Results for crystals that contain mercury: bulk modulus and volume per atom

The following table holds bulk modulus and volume per atom of 16 crystals that contain mercury, as computed with Stillinger-Weber in LAMMPS 22 Jul 2025.

| crystal | bulk modulus (GPa) | volume per atom (Å³) |
|---|---|---|
| ZnCdHg2Te4 (P-42m) | 45 | 32.38 |
| CdHg3Te2Se2 (Pm) | 47 | 30.75 |
| Cd5HgTe3Se3 (Cm) | 47 | 30.78 |
| Zn2Hg3Te4Se (Imm2) | 48 | 30.35 |
| Hg4Te2SeS (Aem2) | 50 | 29.91 |
| Zn3Hg2Te4Se (Imm2) | 50 | 29.25 |
| Cd4Hg2TeSe5 (P3m1) | 50 | 28.71 |
| Zn3Hg3Te5Se (P31m) | 50 | 29.76 |
| Hg3TeSeS (P3m1) | 51 | 28.72 |
| Zn3HgTe3Se (R3m) | 53 | 28.06 |
| ZnCd2HgSe4 (Cm) | 57 | 26.49 |
| Hg7Se2S5 (R3m) | 63 | 25.94 |
| Zn3HgTeSe3 (Cm) | 66 | 25.44 |
| ZnHg3SeS3 (Pm) | 69 | 24.54 |
| Zn2HgSeS2 (Imm2) | 71 | 22.51 |
| Zn3HgTeS3 (Cm) | 86 | 23.08 |

The table shows the bulk modulus mostly running against the volume per atom: larger volume per atom, lower bulk modulus. Not every pair follows the pattern. For Hg3TeSeS and Cd4Hg2TeSe5, the volumes per atom are 28.72 Å³ and 28.71 Å³, so Hg3TeSeS has the larger volume per atom, yet the bulk moduli are 51 GPa and 50 GPa, and the bulk modulus of Hg3TeSeS is the higher one.